Each of the 8 crystals of space group P4/mmm that contain oxygen in this table has its maximum zone-centre phonon frequency without LO shift and band gap from a PBEsol calculation run in VASP.

| crystal | max. phonon at Γ, no LO shift (cm⁻¹) | band gap (eV) |
|---|---|---|
| PdGeO2 | 619 | 0.000 |
| FePbO2 | 292 | 0.000 |
| ZrGe2SnO6 | 811 | 1.363 |
| Cs2SrV4O12 | 989 | 2.583 |
| K2NbSbO6 | 794 | 0.566 |
| Ba2ScSbO6 | 725 | 0.626 |
| NbPbNO2 | 540 | 0.000 |
| ZrHfSn2O6 | 776 | 1.691 |

Across the table, maximum zone-centre phonon frequencies without LO shift run from 292 cm⁻¹ for FePbO2 to 989 cm⁻¹ for Cs2SrV4O12. A larger band gap generally goes with a higher maximum zone-centre phonon frequency without LO shift here, although individual crystals may not follow it. Ba2ScSbO6 and K2NbSbO6 do not fit the pattern. The band gap of Ba2ScSbO6, 0.626 eV, is larger than that of K2NbSbO6, 0.566 eV, but its maximum zone-centre phonon frequency without LO shift is lower: 725 cm⁻¹ versus 794 cm⁻¹.